Bismuth-doped crystals that contain selenium: density of states near the Fermi level, distance to the site's neighbours, change in volume per atom and substitution energy

Calculated values of the density of states near the Fermi level, distance to the site's neighbours, change in volume per atom and substitution energy follow for 13 bismuth-doped crystals that contain selenium. The method is r2SCAN+D3(BJ), and the program is VASP 6.6.1.

```
crystal     crystal structure                      defect  DOS within 0.4 eV of the Fermi level (states/eV per atom)  mean distance to neighbours (Å)  change in volume (%)  substitution energy (eV)
GeSn2Se6                P-3m1  Bi-doped, cell of 36 atoms                                                       0.17                           2.8066                   0.9                      1.14
TaWSeS3                  P3m1  Bi-doped, cell of 36 atoms                                                       0.46                           2.9160                   0.9                      2.52
TaMoSe4                 P-6m2  Bi-doped, cell of 24 atoms                                                       0.27                           3.0013                   0.9                      2.10
TiPtTe2Se2              P-3m1  Bi-doped, cell of 24 atoms                                                       0.55                           2.9436                   6.1                      2.17
NbWMo2Se8               P-6m2  Bi-doped, cell of 36 atoms                                                       0.36                           2.8607                   1.3                      2.62
ZrTiSeS3                 P3m1  Bi-doped, cell of 24 atoms                                                       0.40                           3.0828                   0.5                      2.41
ZrSnSe2S2                P2/m  Bi-doped, cell of 24 atoms                                                       0.17                           3.0669                   0.9                      1.63
ZrHfTeSe3                P3m1  Bi-doped, cell of 24 atoms                                                       0.22                           3.0452                  −0.4                      1.73
TaNbW2Se8                Pmm2  Bi-doped, cell of 24 atoms                                                       0.28                           3.0035                   1.1                      2.07
Pt3TeSe5                 P3m1  Bi-doped, cell of 36 atoms                                                       0.24                           2.8204                   2.7                      1.09
PtSe2               CdI2 type  Bi-doped, cell of 27 atoms                                                       0.18                           2.7772                   6.5                      1.41
NbMoSe4                 P-6m2  Bi-doped, cell of 24 atoms                                                       0.58                           2.7712                   5.3                      4.34
HfTaSnSe6                P3m1  Bi-doped, cell of 36 atoms                                                       0.28                           2.7950                   1.1                      1.19
```

The largest distance to the site's neighbours belongs to Bi-doped ZrTiSeS3 (3.0828 Å), the smallest distance to the site's neighbours to Bi-doped NbMoSe4 (2.7712 Å). The distance to the site's neighbours tends to fall as the change in volume per atom rises. Bi-doped TiPtTe2Se2 and Bi-doped HfTaSnSe6 run against this tendency. Bi-doped TiPtTe2Se2 has the larger change in volume per atom, 6.1 % against 1.1 %, but its distance to the site's neighbours, 2.9436 Å, is larger than the 2.7950 Å of Bi-doped HfTaSnSe6. Mean distance to the site's neighbours: 3.0650 Å for the 3 crystals that contain zirconium, 2.8695 Å for the rest.

The defects are neutral, and their energies refer to atoms exchanged with the pure elements.